Computed values of Sommerfeld coefficient and maximum lasting d-shell moment for crystals of space group P4/mmm

Listed below are 8 crystals of space group P4/mmm with their Sommerfeld coefficient and maximum lasting d-shell moment, as computed with PBEsol+DMFT in w2dynamics. The crystal structures were relaxed beforehand with r2SCAN, a different method from the one used for these values. The DMFT results are for the paramagnetic state at 600 K. The mean atomic mass given in the table derives from the formula alone.

\begin{tabular}{lrrr}
\hline
crystal & mean atomic mass (u) & Sommerfeld coefficient γ (mJ/(K²·mol of atoms)) & max. lasting moment of a d shell (μB) \\
\hline
GaNi5As & 62.6 & 0.5 & 0.049 \\
FeSi2 & 37.3 & 0.8 & 0.199 \\
InNiCu2 & 75.2 & 1.4 & 0.077 \\
NbAu3 & 171.0 & 1.5 & 0.129 \\
Ti2TaBi & 121.4 & 2.1 & 0.143 \\
CdCo2Si & 64.6 & 2.2 & 0.192 \\
Ni6PtSn & 83.2 & 5.9 & 0.361 \\
CoNiPt2 & 126.9 & 19.7 & 1.595 \\
\hline
\end{tabular}

Of the crystals listed, CoNiPt2 has the largest Sommerfeld coefficient (19.7 mJ/(K²·mol of atoms)) and GaNi5As the smallest (0.5 mJ/(K²·mol of atoms)). Crystals with a larger Sommerfeld coefficient generally have a larger maximum lasting d-shell moment as well. NbAu3 and FeSi2 are one exception. NbAu3 has the larger Sommerfeld coefficient of the two, 1.5 mJ/(K²·mol of atoms) compared with 0.8 mJ/(K²·mol of atoms), while its maximum lasting d-shell moment, 0.129 μB, is smaller than that of FeSi2, 0.199 μB.